Here we look at 8 crystals of three elements. Their density and transverse speed of sound, given in the table, come from calculations with MACE-MPA-0 carried out in MACE. Only the mean atomic mass does not stem from the calculations, since the formula already determines it.

```
crystal    structure  density (g/cm³)  mean atomic mass (u)  transverse speed of sound (km/s)
Na6Te5O         P31m              3.5                    66                             1.271
Mg3Pd3P4       P-43m              4.4                    52                             2.315
SrAlSn      P6_3/mmc              4.5                    78                             2.510
MoTe2O9         Cmmm              4.5                    41                             4.483
Mg3Zn5Te8         Pm              4.7                    89                             1.933
Al3Sb2As        Cmcm              5.1                    67                             1.981
ZrNbO4          P2_1              5.9                    41                             3.458
GePb3C2         Imm2              8.9                   120                             1.695
```

If we order the crystals by mean atomic mass, the transverse speed of sound mostly decreases along the list, so a higher mean atomic mass tends to come with a lower transverse speed of sound. A case that runs against it is SrAlSn, whose mean atomic mass of 78 u exceeds the 66 u of Na6Te5O, while its transverse speed of sound of 2.510 km/s is higher than the value for Na6Te5O, 1.271 km/s.